**Table of elastic constant C33, elastic constant C12 and maximum zone-centre phonon frequency without LO shift for crystals that contain lead**

For 11 crystals that contain lead I computed elastic constant C33, elastic constant C12 and maximum zone-centre phonon frequency without LO shift at the PET-OMAD-S level in UPET 0.3.1. The table gives the values. Unlike the other values, the mean atomic mass follows from the formula alone.

| crystal | structure | C33 (GPa) | C12 (GPa) | max. phonon at Γ, no LO shift (cm⁻¹) | mean atomic mass (u) |
|---|---|---|---|---|---|
| PtPb | NiAs type | 194.05 | 92 | 155 | 201 |
| Si3SnPbC3 | P3m1 | 110.35 | 79 | 833 | 56 |
| La2Cu2SnPb | P-6m2 | 70.16 | 61 | 167 | 122 |
| Si2SnPbC2 | P3m1 | 113.33 | 60 | 834 | 68 |
| Si3Ge3PbC | P3m1 | 170.76 | 49 | 711 | 65 |
| SiGePbC | R3m | 163.21 | 47 | 724 | 80 |
| Mg3Pb3SeS5 | P3m1 | 111.57 | 38 | 320 | 78 |
| Pb2NCl | R-3m | 109.62 | 36 | 351 | 116 |
| Pb8TeSeS6 | R-3m | 67.61 | 28 | 215 | 129 |
| ZnPbTeSe | P3m1 | 43.03 | 22 | 202 | 120 |
| SnPbTe2 | R-3m | 52.21 | 18 | 109 | 145 |

The largest value of maximum zone-centre phonon frequency without LO shift in this set, 834 cm⁻¹, is that of Si2SnPbC2. The smallest, 109 cm⁻¹, is that of SnPbTe2. On the whole, a higher maximum zone-centre phonon frequency without LO shift goes with a lower mean atomic mass in this table. PtPb and SnPbTe2 are an exception. PtPb has the higher maximum zone-centre phonon frequency without LO shift (155 cm⁻¹ against 109 cm⁻¹). Yet its mean atomic mass is higher, at 201 u against 145 u. Averaged over the 4 crystals that contain carbon, the maximum zone-centre phonon frequency without LO shift is 776 cm⁻¹, against 217 cm⁻¹ for the remaining ones.